**Data brief: density, mean nearest-neighbour distance and density of states near the Fermi level of crystals that contain silicon**

Below are density, mean nearest-neighbour distance and density of states near the Fermi level of 19 crystals that contain silicon. None of the values is measured. They were computed in VASP with PBEsol. Mean atomic mass comes from the chemical formula, not from the calculations.

| crystal | density (g/cm³) | mean atomic mass (u) | mean nearest-neighbour distance (Å) | DOS within 0.2 eV of the Fermi level (states/eV per atom) |
|---|---|---|---|---|
| SiGe2C3 (Cm) | 4.36 | 35 | 1.77 | 0.223 |
| V2Si3C5 (P3m1) | 3.80 | 25 | 1.90 | 0.426 |
| Si2GeSnC2 (P3m1) | 4.89 | 45 | 1.99 | 0.138 |
| Ni6SiS2 (I4mm) | 6.96 | 49 | 2.25 | 0.565 |
| HfVSiC (P4/mmm) | 8.08 | 67 | 2.30 | 0.655 |
| Ni3PtSi2Ge2 (Pm) | 8.96 | 72 | 2.33 | 0.307 |
| NiMoSi2 (P2_1) | 6.83 | 53 | 2.37 | 0.397 |
| V3CoNi3Si (Pm) | 7.56 | 52 | 2.38 | 1.092 |
| Pd4Pt2Si3 (Amm2) | 11.78 | 100 | 2.44 | 0.191 |
| TiPt6Si2 (P-62m) | 15.90 | 142 | 2.46 | 0.257 |
| GdNi2Si3 (P6/mmm) | 7.10 | 60 | 2.48 | 0.459 |
| TiNbVSi6 (P2) | 4.90 | 40 | 2.51 | 0.297 |
| SiGe4Sn3 (P-43m) | 5.28 | 84 | 2.52 | 0.029 |
| CaZn2Si2 (P4/nmm) | 4.28 | 45 | 2.57 | 0.207 |
| SrMnSi (P4/nmm) | 4.08 | 57 | 2.62 | 0.713 |
| BaSrSi4 (P2/m) | 3.92 | 56 | 2.66 | 0.280 |
| Zr2HfTaSi4 (Pmm2) | 7.99 | 82 | 2.67 | 0.479 |
| SiGePb2 (R3m) | 6.99 | 129 | 2.69 | 0.130 |
| Na2Mg2SiSe (Pmm2) | 2.09 | 34 | 2.76 | 0.230 |

Sorting by mean atomic mass roughly sorts by density too. The crystals with a higher mean atomic mass mostly show a higher density. Compare SiGe4Sn3 with V3CoNi3Si. The mean atomic mass of SiGe4Sn3 is higher, at 84 u against 52 u. The density of SiGe4Sn3 is lower, at 5.28 g/cm³ against 7.56 g/cm³. This breaks the trend. SiGe4Sn3 is less dense than V3CoNi3Si. This holds despite its heavier atoms. The volume per atom of SiGe4Sn3 is 26.51 Å³. For V3CoNi3Si it is 11.42 Å³. Since density is mean atomic mass divided by volume per atom, this explains the result. One more case is BaSrSi4 against TiNbVSi6. For mean atomic mass, BaSrSi4 has 56 u and TiNbVSi6 has 40 u. For density, BaSrSi4 has 3.92 g/cm³ and TiNbVSi6 has 4.90 g/cm³. BaSrSi4 thus combines the higher mean atomic mass with the lower density. The atoms of BaSrSi4 are heavier on average. Still, BaSrSi4 is the less dense of the two. Its atoms take up more room: 23.80 Å³ per atom against 13.58 Å³ for TiNbVSi6. Density is mean atomic mass over volume per atom. The larger volume therefore explains the result.

The results do not establish that every crystal can be made. Some exist only on paper.